### Density, mean nearest-neighbour distance and formation energy for crystals that contain tellurium: calculated values

For 17 crystals that contain tellurium, we calculated density, mean nearest-neighbour distance and formation energy with PBEsol as implemented in the unnamed plane-wave code, and the results are collected below. The mean atomic mass simply comes from the formula and is not an output of the calculations.

| crystal | structure | density (g/cm³) | mean nearest-neighbour distance (Å) | mean atomic mass (u) | formation energy (eV/atom) |
|---|---|---|---|---|---|
| BeTe3 | P-42_1m | 5.602 | 2.6596 | 97.95 | 0.213 |
| GeSb2Te4 | R-3m | 6.797 | 2.9803 | 118.08 | −0.011 |
| GaAg2BTe4 | I-4 | 6.295 | 2.4410 | 100.83 | −0.013 |
| GeBi2Te2S2 | I-4m2 | 6.622 | 2.8647 | 115.70 | −0.064 |
| ZnHg5Te6 | I222 | 8.580 | 2.7269 | 152.83 | −0.111 |
| AlGa2Cd3Bi3Te3 | Cc | 6.355 | 2.7237 | 126.12 | −0.140 |
| ZrCdCu2Te4 | Aem2 | 5.969 | 2.5907 | 105.14 | −0.219 |
| PdPtTe4 | P2_1/c | 9.445 | 2.7060 | 135.32 | −0.307 |
| AlCd2AgTe4 | Amm2 | 5.635 | 2.6897 | 108.76 | −0.312 |
| InTlTe2 | I4/mcm | 7.574 | 3.0080 | 143.60 | −0.326 |
| Zn3Te2Se | Imm2 | 5.653 | 2.5061 | 88.39 | −0.478 |
| Sn2Pb6TeSe5S2 | Pm | 7.670 | 2.9351 | 129.20 | −0.479 |
| MgZn2Te3 | P3m1 | 5.024 | 2.6504 | 89.64 | −0.524 |
| LuTlTe2 | I4/mcm | 8.142 | 3.0713 | 158.64 | −0.746 |
| MgGe2TeO6 | Fm-3m | 5.567 | 2.0780 | 39.32 | −1.181 |
| CsTe2O6 | R-3m | 5.635 | 2.0880 | 53.79 | −1.252 |
| MoTeO6 | P4cc | 5.044 | 1.8533 | 39.94 | −1.368 |

Looking at the density, PdPtTe4 sits at the top with 9.445 g/cm³, while MgZn2Te3 is at the bottom with 5.024 g/cm³. There is a clear tendency in the table for a higher mean atomic mass to come with a higher density. The tendency does not hold for BeTe3 compared with Zn3Te2Se. Although the mean atomic mass of BeTe3 is higher, at 97.95 u against 88.39 u, its density of 5.602 g/cm³ is lower than the 5.653 g/cm³ of Zn3Te2Se. To get the density, divide the mean atomic mass (in u) by the volume per atom (in Å³) and multiply by 1.6605. The result is in g/cm³. Taking the 3 crystals that contain oxygen on their own gives a mean density of 5.415 g/cm³, against 6.812 g/cm³ for the others.